Below are 12 point defects in crystals that contain strontium with their density of states near the Fermi level and maximum shift of a host atom. The values come from PBEsol calculations run in VASP 6.6.1.

```
crystal    crystal structure                                      defect  DOS within 0.4 eV of the Fermi level (states/eV per atom)  max. shift of a host atom (Å)
SrPd2AsP                I4mm           Sr interstitial, cell of 26 atoms                                                       0.34                           2.48
SrAg4SbP                 R3m                Sb vacancy, cell of 27 atoms                                                       0.21                           0.94
SrIr2            cubic Laves            N interstitial, cell of 25 atoms                                                       0.79                           0.33
SrCu2Sb2              P4/nmm  Cu vacancy (5-fold site), cell of 29 atoms                                                       0.32                           0.23
SrAl2            cubic Laves                Sr vacancy, cell of 23 atoms                                                       0.55                           0.23
SrAl2Si2               P-3m1           Sr interstitial, cell of 31 atoms                                                       0.20                           0.22
Sr4LiMg                 I422                Li vacancy, cell of 23 atoms                                                       1.16                           0.20
Ba3Sr               P6_3/mmc            H interstitial, cell of 25 atoms                                                       1.56                           0.14
SrScIr4                F-43m         Ir-on-Sc antisite, cell of 24 atoms                                                       0.90                           0.13
Sr2TiTaO6             P4/mmm                Sr vacancy, cell of 29 atoms                                                       0.13                           0.11
SrGa2                 P6/mmm                Ga vacancy, cell of 23 atoms                                                       0.47                           0.06
SrPd3O4                Pm-3n                Sr vacancy, cell of 31 atoms                                                       0.50                           0.05
```

The density of states near the Fermi level does not follow the maximum shift of a host atom in any consistent way here.